Here are effective hole mass, effective electron mass, minimum direct gap and mean nearest-neighbour distance for 16 crystals of 5 elements. Every value was calculated with r2SCAN, using VASP.

```
crystal        structure  hole mass (mₑ)  electron mass (mₑ)  minimum direct gap (eV)  mean nearest-neighbour distance (Å)
Ga4Cu2AsPSe4        C222             0.2                 0.1                      0.4                                 2.39
ZnCuAgSiSe4          I-4             0.3                 0.1                      0.7                                 2.38
MgZn2CdTe2Se2       Cmm2             0.3                 0.1                      1.4                                 2.57
MgCu2GeSe2S2          C2             0.4                 0.2                      0.8                                 2.32
Mg4Hg2Te4SeS          C2             0.4                 0.2                      1.4                                 2.67
HfCd2Cu4SnS8        Amm2             0.5                 0.2                      0.7                                 2.36
MgCuAgSiS4           I-4             0.7                 0.3                      1.9                                 2.25
Mg3ZnSi2Ge2N8         P1             1.5                 0.3                      3.9                                 1.85
PbP2H5CI3           Amm2             0.7                 0.3                      1.6                                 1.89
CsRbAgAsCl6        F-43m             0.4                 0.3                      2.6                                 2.75
Ba4Y2ScAlSe10         Cm             0.5                 0.5                      2.1                                 2.77
Ba4Y2ScSbSe10         Cm             2.4                 0.5                      1.5                                 2.87
RbZn2BO3F2           R32             2.0                 0.5                      4.5                                 1.77
Cs2BaSnBr2Cl4     I4/mmm             0.6                 0.6                      3.6                                 3.10
LaLuScAlO6            R3             1.4                 0.8                      4.4                                 2.03
ScAl2CNO            R-3m             0.4                 0.9                      0.9                                 1.97
```

Crystals with a larger minimum direct gap mostly have a larger effective hole mass as well, though not in every case. Compare Cs2BaSnBr2Cl4 with Ba4Y2ScSbSe10: Cs2BaSnBr2Cl4 has the larger minimum direct gap, 3.6 eV against 1.5 eV, while its effective hole mass of 0.6 mₑ is smaller than the 2.4 mₑ of Ba4Y2ScSbSe10. Mean minimum direct gap: 0.9 eV for the 5 crystals that contain copper, 2.5 eV for all the others.